### Computed outward shift of the neighbours, maximum shift of a host atom and defect formation energy for a set of nitrogen vacancies in crystals that contain oxygen

For 8 nitrogen vacancies in crystals that contain oxygen, the outward shift of the neighbours, maximum shift of a host atom and defect formation energy were computed with SevenNet-l3i5. The program used was SevenNet. The table summarises the results.

```
crystal	crystal structure	defect	mean outward shift of neighbours (Å)	max. shift of a host atom (Å)	defect formation energy (eV)
TaNO	P2_1/c	N vacancy, cell of 23 atoms	0.0	0.107	3.09
Li16Nb2N8O	R-3	N vacancy (site 1 of 2), cell of 26 atoms	0.1	0.398	4.23
Ti2N2O	Cmc2_1	N vacancy, cell of 29 atoms	0.0	0.146	3.71
Li2PNO2	Cmc2_1	N vacancy, cell of 47 atoms	-0.1	0.192	2.91
SiGe3N4O2	P1	N vacancy (site 1 of 4), cell of 29 atoms	-0.2	0.250	2.34
Si2N2O	Cmc2_1	N vacancy, cell of 29 atoms	-0.1	0.137	4.63
PdN2O6	–	N vacancy, sheet, cell of 35 atoms	-0.5	1.633	1.82
NaCNO	R3m	N vacancy, cell of 31 atoms	-0.5	0.598	2.25
```

The maximum shift of a host atom ranges from 0.107 Å for the N vacancy in TaNO to 1.633 Å for the N vacancy in PdN2O6. The table suggests an inverse connection between maximum shift of a host atom and defect formation energy. Crystals with a larger maximum shift of a host atom usually show a lower defect formation energy. The trend does not hold for the N vacancy in Li16Nb2N8O and the N vacancy in TaNO. Although the maximum shift of a host atom of the N vacancy in Li16Nb2N8O is larger (0.398 Å compared with 0.107 Å), its defect formation energy of 4.23 eV is higher than the 3.09 eV of the N vacancy in TaNO.